The table below lists the density and mean nearest-neighbour distance of 11 crystals that contain nickel, calculated with r2SCAN in the unnamed code. The column for mean atomic mass follows from each formula and is not an output of the calculations.

```
crystal,density (g/cm³),mean atomic mass (u),mean nearest-neighbour distance (Å)
NiPd5Sn8 (P1),9.1,110.03,2.692
Ni2PdSn4 (P1),8.8,99.81,2.627
Ni3Sn4 (C2/m),8.7,92.99,2.585
NiCuAgSn (P2_1/m),9.6,87.20,2.585
NiPd3Ge4 (Cc),9.0,83.56,2.446
NiPdGe2 (P2_1/m),8.7,77.59,2.393
FeNi3 (Cu3Au type),8.9,57.98,2.485
NiSi (Pnma),6.1,43.39,2.263
CoNi2RuSi8 (R-3m),5.2,41.84,2.321
NiSi2 (fluorite),4.9,38.29,2.331
ZnBe6Ni (R-3m),4.2,22.27,2.187
```

As a general tendency, a higher density goes with a larger mean nearest-neighbour distance in this table. One exception: NiPd3Ge4 has the higher density (9.0 g/cm³ against 8.7 g/cm³ for Ni3Sn4), yet its mean nearest-neighbour distance (2.446 Å) is smaller than that of Ni3Sn4 (2.585 Å).